## A look at the gap between filled and empty levels and maximum atomic spin moment of point defects in crystals that contain niobium

I ran PBEsol calculations in SIESTA for 8 point defects in crystals that contain niobium, and the table collects the resulting gap between filled and empty levels and maximum atomic spin moment. The structures themselves come from an earlier relaxation with r2SCAN.

| crystal | crystal structure | defect | gap between filled and empty levels (eV) | max. spin moment of an atom (μB) |
|---|---|---|---|---|
| Li2TaNbO6 | R3 | Hf-doped, cell of 40 atoms | 0.000 | 0.15 |
| NbInO4 | P2/c | Ti-doped, cell of 24 atoms | 0.000 | 0.15 |
| Nb4Ag2O11 | R3c | N-doped, cell of 34 atoms | 0.209 | 0.39 |
| Ca2NbBiO6 | Amm2 | La-doped, cell of 40 atoms | 0.503 | 0.49 |
| NbSbO4 | Pna2_1 | Nb interstitial, cell of 49 atoms | 0.133 | 0.49 |
| Lu2TaNbO8 | P2 | Lu vacancy (site 1 of 2), cell of 23 atoms | 0.177 | 0.51 |
| NbAlO4 | C2/m | Hf-doped, cell of 36 atoms | 0.228 | 0.63 |
| BaNaZrNbO6 | F-43m | O interstitial, cell of 31 atoms | 0.631 | 1.34 |

I see a general tendency for the gap between filled and empty levels to be larger when the maximum atomic spin moment is larger. It is a tendency, not a law. The Nb interstitial in NbSbO4 and N-doped Nb4Ag2O11 break the pattern. With 0.49 μB, the Nb interstitial in NbSbO4 has the larger maximum atomic spin moment (against 0.39 μB for N-doped Nb4Ag2O11), while its gap between filled and empty levels of 0.133 eV is smaller than the 0.209 eV of N-doped Nb4Ag2O11.